The table below lists the formation energy and minimum optical phonon frequency of 11 crystals that contain selenium. All values were calculated with LDA in VASP 6.6.1.

| crystal | formation energy (eV/atom) | min. optical phonon at Γ (cm⁻¹) |
|---|---|---|
| ZrSe (NiAs type) | -1.46 | 173.30 |
| Lu2ScGaSe6 (P-6m2) | -1.28 | -126.36 |
| CaZnSeS (P3m1) | -1.23 | -30.83 |
| NaTaSeS (P-6m2) | -1.18 | 39.19 |
| TaSeN (P2_1/c) | -0.93 | 88.00 |
| ZnGa2Se2S2 (Cmm2) | -0.71 | 81.76 |
| CsKCdSe2 (P-4m2) | -0.66 | 58.26 |
| NaAgSe (P4/nmm) | -0.61 | 55.20 |
| GaInTeSe (P-6m2) | -0.34 | 19.36 |
| WTeSe (P-6m2) | -0.32 | 25.54 |
| CdHgTeSe (Pmm2) | -0.29 | 25.40 |

Of the crystals in the table, CdHgTeSe has the highest formation energy, at -0.29 eV/atom, and ZrSe has the lowest, at -1.46 eV/atom. For these crystals, the minimum optical phonon frequency does not follow the formation energy in any clear way. The 3 crystals that contain tellurium have a mean formation energy of -0.32 eV/atom, against -1.01 eV/atom for the rest.

The phonon table lists imaginary frequencies as negative numbers. Any negative value therefore indicates that the structure, as it stands, is not stable.